For 8 sheets that contain tungsten, we calculated the electron affinity and layer spacing with LDA, using SIESTA 5.4.2. The results are given below.

| crystal | form | electron affinity (eV) | layer spacing (Å) |
|---|---|---|---|
| WMoTe4 | 2 layers | 4.05 | 6.8772 |
| WTe2 | 2 layers | 3.88 | 6.8415 |
| WTeSe | 2 layers | 4.01 | 6.7154 |
| WMoSe4 | 3 layers | 4.32 | 6.4194 |
| W2Se3S | 2 layers | 4.31 | 6.3989 |
| WSe2 | 2 layers | 4.01 | 6.3322 |
| WMoS4 | 2 layers | 4.42 | 5.9457 |
| Cu2WS4 | 3 layers | 4.35 | 4.7951 |

The layer spacing spans from 4.7951 Å for Cu2WS4 to 6.8772 Å for WMoTe4. A larger layer spacing is, in most cases, accompanied by a smaller electron affinity. WMoSe4 departs from this trend. Its layer spacing is larger than that of WSe2 (6.4194 Å against 6.3322 Å), yet its electron affinity is larger (4.32 eV against 4.01 eV). The 3 crystals that contain sulfur have a mean layer spacing of 5.7132 Å, compared with 6.6371 Å for the others.